Results on density of states near the Fermi level and substitution energy for nickel-doped crystals

The following table gives calculated values for 9 nickel-doped crystals. The density of states near the Fermi level and substitution energy were computed with PBEsol, and all runs were performed with VASP 6.6.1.

\begin{tabular}{lrrrr}
\hline
crystal & crystal structure & defect & DOS within 0.4 eV of the Fermi level (states/eV per atom) & substitution energy (eV) \\
\hline
Pt2Si & P31m & Ni-doped, cell of 27 atoms & 0.21 & 0.212 \\
CoB & Pnma & Ni-doped, cell of 32 atoms & 0.30 & 0.272 \\
GaInTe2 & R-3m & Ni-doped, cell of 28 atoms & 0.33 & 0.553 \\
WSiGe & I4mm & Ni-doped, cell of 27 atoms & 0.35 & 1.161 \\
ZrCo2Si2 & I4/mmm & Ni-doped, cell of 25 atoms & 0.59 & 0.085 \\
Ti4Si3Ge & Fmmm & Ni-doped, cell of 32 atoms & 0.63 & -0.364 \\
CaIr2 & cubic Laves & Ni-doped, cell of 24 atoms & 0.86 & 0.072 \\
TaCo3 & Cu3Au type & Ni-doped, cell of 32 atoms & 1.07 & -0.123 \\
HfCo2 & cubic Laves & Ni-doped, cell of 24 atoms & 1.24 & -0.112 \\
\hline
\end{tabular}

Crystals with a higher substitution energy tend to have a lower density of states near the Fermi level, although the relation is not strict. This does not hold for Ni-doped WSiGe and Ni-doped Pt2Si. The substitution energy is 1.161 eV for Ni-doped WSiGe and 0.212 eV for Ni-doped Pt2Si, while the density of states near the Fermi level is 0.35 states/eV per atom and 0.21 states/eV per atom, so the density of states near the Fermi level of Ni-doped WSiGe is higher. The values of density of states near the Fermi level are bounded by those of Ni-doped HfCo2 and Ni-doped Pt2Si, at 1.24 states/eV per atom and 0.21 states/eV per atom respectively. Averaged over the 4 crystals that contain cobalt, the density of states near the Fermi level is 0.80 states/eV per atom. For the remaining crystals the mean is 0.48 states/eV per atom.

The defects treated here are neutral. The energies correspond to atoms exchanged with the pure elements.